**Birefringence and band gap in a set of crystals of space group I-4m2 that contain oxygen**

The following table gives the birefringence and band gap for 12 crystals of space group I-4m2 that contain oxygen. The values are results of PBE calculations run in VASP 6.6.1.

```
crystal     birefringence, extraordinary less ordinary index  band gap (eV)
ZrHfSi2O8                                             0.0601           4.69
LaTaO4                                               −0.1005           2.29
Zr2SiSnO8                                             0.1164           3.40
ZrSiO4                                                0.0614           3.31
Hf2SiSnO8                                             0.1316           3.35
HfTiGe2O8                                             0.1143           2.74
Zr2TiSnO8                                             0.1757           3.34
TaAlO4                                                0.0095           2.33
ZrTiSiSnO8                                            0.1403           2.39
TiSnO4                                               −0.0737           2.32
Hf2TiSiO8                                             0.1545           3.67
HfTiO4                                               −0.1459           2.22
```

Among the entries, ZrHfSi2O8 has the largest band gap, at 4.69 eV, and HfTiO4 has the smallest band gap, at 2.22 eV. As a rule, though not without exceptions, a higher birefringence is accompanied by a larger band gap. The trend does not hold for all pairs. The birefringence of ZrTiSiSnO8 is higher than that of ZrHfSi2O8 (0.1403 against 0.0601), but its band gap is smaller (2.39 eV against 4.69 eV). For the rest of the table the mean band gap is 2.54 eV, whereas for the 6 crystals that contain silicon it is 3.47 eV.

It is usual for PBE to give band gaps below those found by measurement.